### Calculated density of states near the Fermi level, Debye temperature, longitudinal speed of sound and shear modulus for crystals that contain chromium

This table covers 10 crystals that contain chromium. The columns give density of states near the Fermi level, Debye temperature, longitudinal speed of sound and shear modulus, calculated with PBEsol using VASP.

```
crystal          DOS within 0.2 eV of the Fermi level (states/eV per atom)  elastic Debye temperature (K)  longitudinal speed of sound (km/s)  shear modulus (GPa)
CrMo3N4 (P-6m2)                                                       0.52                         796.50                               8.806               226.58
TiCrC2 (R-3m)                                                         0.48                         961.64                              10.133               211.11
Cr2B (I4/mcm)                                                         0.87                         846.30                               9.139               199.96
CrB3 (R-3m)                                                           0.20                        1043.01                              10.553               177.12
ZrCrN2 (P4/mmm)                                                       0.35                         722.17                               8.184               155.17
Cr3Ga (Pm-3n)                                                         0.66                         589.62                               7.186               130.91
Cr3GaO (Pm-3m)                                                        0.96                         608.47                               7.418               121.84
Cr2AsP (Pmn2_1)                                                       0.92                         594.99                               7.212               121.18
Cr3AlN (Pm-3m)                                                        1.07                         663.57                               8.281               117.69
Cr3Sn (Pm-3n)                                                         0.92                         472.77                               6.355                97.28
```

The shear modulus and the density of states near the Fermi level tend to move in opposite directions. The tendency does not hold for CrMo3N4 and CrB3. CrMo3N4 has a higher shear modulus (226.58 GPa vs. 177.12 GPa). Its density of states near the Fermi level is nonetheless higher (0.52 states/eV per atom vs. 0.20 states/eV per atom). For the density of states near the Fermi level, CrB3 marks the low end of the table and Cr3AlN the high end.